All the values in the table below come from calculations, not measurements: PBE in VASP 6.6.1 was used to work out the maximum gap near the Fermi level, change in volume per atom and distance to the site's neighbours of 10 point defects in crystals that contain silicon.

| crystal | crystal structure | defect | max. gap near the Fermi level (eV) | change in volume (%) | mean distance to neighbours (Å) |
|---|---|---|---|---|---|
| Si3GeO8 | P2/m | Al-doped, cell of 48 atoms | 3.82 | −0.31 | 1.885 |
| Si3N4 | I-43d | 6.25% C | 2.40 | 1.21 | 1.831 |
| Si2GeN4 | Pm | 6.25% C | 2.28 | 1.34 | 1.833 |
| Al2Ga2SiO8 | Cm | Ge-doped, cell of 26 atoms | 2.22 | 3.62 | 2.071 |
| CdSiO3 | R32 | Li-doped, cell of 40 atoms | 1.96 | −1.88 | 1.901 |
| Si5GeN8 | R-3m | Ga-doped, cell of 28 atoms | 1.91 | 2.13 | 2.018 |
| Zr2HfSiO8 | Cmmm | V-doped, cell of 48 atoms | 0.82 | −1.30 | 2.001 |
| HfSiC2 | R3m | 7.14% P, +2.25% biaxial strain in the (0001) plane | 0.77 | 2.39 | 2.390 |
| Si5Ge | C2/m | Sb-doped, cell of 24 atoms | 0.45 | 1.55 | 2.599 |
| Si7SnC8 | R3m | 4.76% Ga | 0.43 | 0.76 | 2.020 |

Of the crystals in the table, Al-doped Si3GeO8 has the largest maximum gap near the Fermi level, at 3.82 eV, and Si7SnC8 with 4.76% Ga has the smallest, at 0.43 eV. In most cases, a crystal whose distance to the site's neighbours is larger has a smaller maximum gap near the Fermi level. Compared with V-doped Zr2HfSiO8, Ge-doped Al2Ga2SiO8 has the larger distance to the site's neighbours (2.071 Å against 2.001 Å), yet its maximum gap near the Fermi level of 2.22 eV is larger than the 0.82 eV of V-doped Zr2HfSiO8. Although Al-doped Si3GeO8 and Li-doped CdSiO3 are almost level in distance to the site's neighbours (1.885 Å against 1.901 Å), the maximum gap near the Fermi level of Al-doped Si3GeO8 is 3.82 eV and that of Li-doped CdSiO3 is 1.96 eV.